This screening covered 8 crystals that contain cobalt. Their net spin moments per atom were computed with MS2 in VASP and are collected in the table. The structures were not relaxed with the method used for these calculations. They come from an earlier relaxation with PBEsol. The mean atomic mass column needs no calculation, since it is fixed by the formula of each crystal.

```
crystal                net moment per atom (μB)  mean atomic mass (u)
Co6Cu (Cmcm)                                1.5                    60
Mn4CoNiCu2Sb4 (I-42m)                       1.4                    79
CoRh (WC type)                              1.3                    81
Ti3Co8W (R3m)                               0.7                    67
CoPd5 (C2/m)                                0.7                    99
In2Co3Cu3Ag3Pd (P3m1)                       0.4                    86
CoCu5 (C2/m)                                0.3                    63
Co3Cu3O8 (R-3m)                             0.0                    35
```

Set against the mean atomic mass, the net spin moment per atom of these crystals shows no evident trend. Of all the crystals in the table, Co6Cu has the largest net spin moment per atom (1.5 μB) and Co3Cu3O8 has the smallest net spin moment per atom (0.0 μB).